**Effective electron mass and band gap for crystals that contain oxygen**

I computed effective electron mass and band gap for 6 crystals that contain oxygen with PBE, using VASP. The results are in the table. I relaxed all crystal structures with PBEsol before these calculations. The mean atomic mass column comes straight from the formula.

<table>
<tr><th>crystal</th><th>structure</th><th>electron mass (mₑ)</th><th>band gap (eV)</th><th>mean atomic mass (u)</th></tr>
<tr><td>Cs4Ag3AuO4</td><td>Fmm2</td><td>0.372</td><td>1.446</td><td>93.02</td></tr>
<tr><td>Ba2TaBiO6</td><td>R-3</td><td>0.484</td><td>2.509</td><td>76.06</td></tr>
<tr><td>HfGeSn2O8</td><td>Immm</td><td>0.263</td><td>1.508</td><td>51.38</td></tr>
<tr><td>LaNbO4</td><td>Cmmm</td><td>0.771</td><td>2.002</td><td>49.30</td></tr>
<tr><td>Zn2SiSnO6</td><td>R3</td><td>0.259</td><td>2.422</td><td>37.35</td></tr>
<tr><td>AlAsO4</td><td>I-4</td><td>0.587</td><td>4.356</td><td>27.65</td></tr>
</table>

The band gap ranges from 1.446 eV for Cs4Ag3AuO4 to 4.356 eV for AlAsO4. Crystals with a higher mean atomic mass mostly have a smaller band gap. One exception: Ba2TaBiO6 has a higher mean atomic mass than LaNbO4, 76.06 u against 49.30 u, but its band gap is larger, 2.509 eV against 2.002 eV.